Formation energy and mean nearest-neighbour distance across a set of crystals that contain nitrogen

UPET was used with PET-OMat-S to calculate formation energy and mean nearest-neighbour distance. The calculations cover 9 crystals that contain nitrogen. The table below gives the results.

```
crystal              formation energy (eV/atom)  mean nearest-neighbour distance (Å)
Ti4VCN4 (R3m)                            −1.492                                2.106
Zr3HfTi2N4 (Cm)                          −1.393                                2.171
HfTi2Nb2C2N3 (Imm2)                      −1.168                                2.187
Zr2TiMoN4 (P3m1)                         −1.149                                2.234
VWN2 (P6_3/mmc)                          −0.760                                2.104
AlGa2BN4 (R3m)                           −0.675                                1.787
HfRuWN3 (I4mm)                           −0.386                                2.068
ZnCd2WN4 (Pc)                            −0.110                                2.006
GaIn3BN5 (R3m)                            0.067                                1.947
```

Of all crystals in the table, GaIn3BN5 has the highest formation energy, with 0.067 eV/atom. Ti4VCN4 has the lowest, with −1.492 eV/atom. The data show an inverse tendency. A higher formation energy generally comes with a smaller mean nearest-neighbour distance. Zr2TiMoN4 and Ti4VCN4 are an example of an exception. Although the formation energy of Zr2TiMoN4 is higher, at −1.149 eV/atom against −1.492 eV/atom, its mean nearest-neighbour distance is larger, at 2.234 Å against 2.106 Å. The 4 crystals that contain titanium have a mean formation energy of −1.300 eV/atom. The other crystals have a mean formation energy of −0.373 eV/atom. The results say nothing about whether every crystal can be made. Some of these crystals exist only on paper.